### Table of mean nearest-neighbour distance, Young's modulus and Debye temperature for crystals that contain arsenic

The mean nearest-neighbour distance, Young's modulus and Debye temperature shown here for 10 crystals that contain arsenic come from PET-OMAD-S calculations run in UPET 0.3.1.

| crystal | structure | mean nearest-neighbour distance (Å) | Young's modulus (GPa) | elastic Debye temperature (K) |
|---|---|---|---|---|
| Ga4SbAs2P | Cm | 2.43 | 90 | 304.69 |
| AlGa2InSbAs3 | Cm | 2.49 | 78 | 274.97 |
| Li4Mg3ZnAs4 | P-43m | 2.62 | 83 | 393.15 |
| AlIn2As2P | I-4m2 | 2.51 | 76 | 279.83 |
| AlGaIn4As6 | Cm | 2.52 | 72 | 255.85 |
| Zr4As3N | Pm-3m | 2.62 | 160 | 377.03 |
| Cd2Sn2As3P | C2 | 2.57 | 66 | 238.49 |
| Cs2AgAsBr6 | Fm-3m | 2.90 | 27 | 152.03 |
| Al3In3As5P | Cm | 2.48 | 77 | 288.79 |
| AlGaSbAs | I2_12_12_1 | 2.51 | 83 | 295.66 |

On the whole, a higher Debye temperature goes along with a higher Young's modulus in this table. Li4Mg3ZnAs4 and Ga4SbAs2P go against the trend. With 393.15 K against 304.69 K, Li4Mg3ZnAs4 has the higher Debye temperature, yet its Young's modulus of 83 GPa is lower than the 90 GPa of Ga4SbAs2P. The highest Debye temperature in the table belongs to Li4Mg3ZnAs4, at 393.15 K, and the lowest Debye temperature belongs to Cs2AgAsBr6, at 152.03 K. Some of these crystals exist only on paper, and calculations of this kind can't say whether all of them can be made.